### The elastic constant C13, shear modulus and volume per atom of crystals that contain nitrogen

Here we compare 12 crystals that contain nitrogen. For each, the table gives the elastic constant C13, shear modulus and volume per atom. These were calculated with LDA, using SIESTA.

```
crystal   structure  C13 (GPa)  shear modulus (GPa)  volume per atom (Å³)
In3AsN2       I-4m2         88                29.26                18.900
InBSbN          R3m         42                50.18                16.872
WN        NiAs type        326               127.48                 9.953
InAlN2         P3m1         97                76.09                12.679
TiVN2         P-3m1        247               202.76                 8.890
Ca2MgSbN     P4/mmm         42                61.35                19.657
Si3N4        P6_3/m        111               120.39                10.303
CdAgN         P-6m2         55                20.90                17.277
YSc2InN4     P4/mmm        118               131.68                12.168
CdSiN2          R3m        106                61.07                11.877
ZnGeN2          R3m         90                79.79                11.324
AlIn2N3       I-4m2        134                65.89                13.400
```

The shear modulus and the volume per atom tend to move in opposite directions. A higher shear modulus mostly comes with a smaller volume per atom. InAlN2 and CdSiN2 do not fit the tendency. InAlN2 has a higher shear modulus (76.09 GPa, against 61.07 GPa for CdSiN2). Its volume per atom is larger all the same (12.679 Å³, against 11.877 Å³). Compare Ca2MgSbN with CdSiN2. The shear modulus is almost equal, 61.35 GPa against 61.07 GPa. The volume per atom, however, is 19.657 Å³ against 11.877 Å³. The range of the shear modulus runs from 20.90 GPa for CdAgN to 202.76 GPa for TiVN2.